### Calculated Young's modulus, lattice parameter a and bulk modulus for crystals of space group Pm-3m that contain selenium

The table below lists the Young's modulus, lattice parameter a and bulk modulus of 6 crystals of space group Pm-3m that contain selenium, which I calculated with PBEsol in CP2K.

\begin{tabular}{lrrr}
\hline
crystal & Young's modulus (GPa) & a (Å) & bulk modulus (GPa) \\
\hline
CdPb3Se4 & 71.3 & 6.069 & 54 \\
Y4PSe3 & 122.5 & 5.679 & 91 \\
Ca4Te3Se & 71.5 & 6.230 & 44 \\
Cd3PbSe4 & 76.9 & 5.799 & 64 \\
Pb4SeS3 & 78.0 & 6.049 & 55 \\
Pb4Se3S & 74.6 & 6.148 & 52 \\
\hline
\end{tabular}

Ranking the entries by lattice parameter a gives precisely the ranking by bulk modulus in reverse. I get the largest lattice parameter a for Ca4Te3Se, at 6.230 Å, and the smallest lattice parameter a for Y4PSe3, at 5.679 Å.